## Density of states near the Fermi level, work function and surface energy of films that contain aluminium

The table below lists the density of states near the Fermi level, work function and surface energy of 10 films that contain aluminium, all calculated with PBEsol in VASP 6.6.1.

<table>
<tr><th>crystal</th><th>crystal structure</th><th>film</th><th>DOS within 0.2 eV of the Fermi level (states/eV per atom)</th><th>work function (eV)</th><th>surface energy (J/m²)</th></tr>
<tr><td>AlInTeC(11-20)</td><td>R3m</td><td>5.3 Å</td><td>0.614</td><td>4.3</td><td>0.6</td></tr>
<tr><td>Sr2AlPd2(100)</td><td>Fdd2</td><td>5.1 Å</td><td>0.606</td><td>2.9</td><td>0.9</td></tr>
<tr><td>Al4CuPt(110)</td><td>Cmme</td><td>8.9 Å</td><td>0.404</td><td>4.5</td><td>1.3</td></tr>
<tr><td>Al3Cu4(11-20)</td><td>R-3m</td><td>4.0 Å</td><td>0.346</td><td>4.5</td><td>1.4</td></tr>
<tr><td>La2Al6AuPt(010)</td><td>Cm</td><td>8.7 Å</td><td>0.657</td><td>4.0</td><td>1.4</td></tr>
<tr><td>Al2Co(11-20)</td><td>CdI2 type</td><td>5.5 Å</td><td>0.895</td><td>4.3</td><td>1.8</td></tr>
<tr><td>AlCo(11-20)</td><td>R-3m</td><td>8.0 Å</td><td>0.934</td><td>4.2</td><td>2.1</td></tr>
<tr><td>TiTaAl6(010)</td><td>C2/m</td><td>5.7 Å</td><td>0.736</td><td>4.4</td><td>2.1</td></tr>
<tr><td>Nb2Al(11-20)</td><td>P6_3/mmc</td><td>9.3 Å</td><td>1.010</td><td>4.6</td><td>2.2</td></tr>
<tr><td>Al4NiIr2Ru(10-10)</td><td>R-3m</td><td>3.6 Å</td><td>0.694</td><td>4.7</td><td>2.6</td></tr>
</table>

The highest density of states near the Fermi level in the table belongs to Nb2Al(11-20) (1.010 states/eV per atom), the lowest to Al3Cu4(11-20) (0.346 states/eV per atom). Crystals with a higher surface energy tend to have a higher density of states near the Fermi level as well, though the rule is not without exceptions. One departure from the rule is found in Al3Cu4(11-20), whose surface energy of 1.4 J/m² is higher than the 0.6 J/m² of AlInTeC(11-20), while its density of states near the Fermi level of 0.346 states/eV per atom is lower than the 0.614 states/eV per atom of AlInTeC(11-20).